**Calculated maximum atomic spin moment and density of states near the Fermi level for films with (100) faces**

This table contains 9 films with (100) faces with their maximum atomic spin moment and density of states near the Fermi level, calculated with PBEsol in GPAW.

| crystal | crystal structure | film | max. spin moment of an atom (μB) | DOS within 0.2 eV of the Fermi level (states/eV per atom) |
|---|---|---|---|---|
| TiVO4(100) | I-4m2 | 3.7 Å | 0.497 | 0.555 |
| Ni3Pd(100) | Pmmn | 8.3 Å | 0.791 | 1.940 |
| CoNi2Cu2Ir(100) | – | 12 Å, Ir at the surface | 1.686 | 1.013 |
| Co3Cu(100) | I4/mmm | 5.2 Å | 1.820 | 1.364 |
| MnP(100) | Pnma | 7.7 Å | 2.106 | 0.845 |
| FeNi(100) | Pmmn | 3.8 Å | 2.886 | 1.083 |
| Co2NiCu(100) | I4/mmm | 3.4 Å | 1.815 | 1.154 |
| CoNiCu2(100) | I-4m2 | 7.1 Å | 1.792 | 1.145 |
| NiCu(100) | C2/m | 12.1 Å | 0.400 | 1.124 |

There is no evident relation between maximum atomic spin moment and density of states near the Fermi level among these crystals.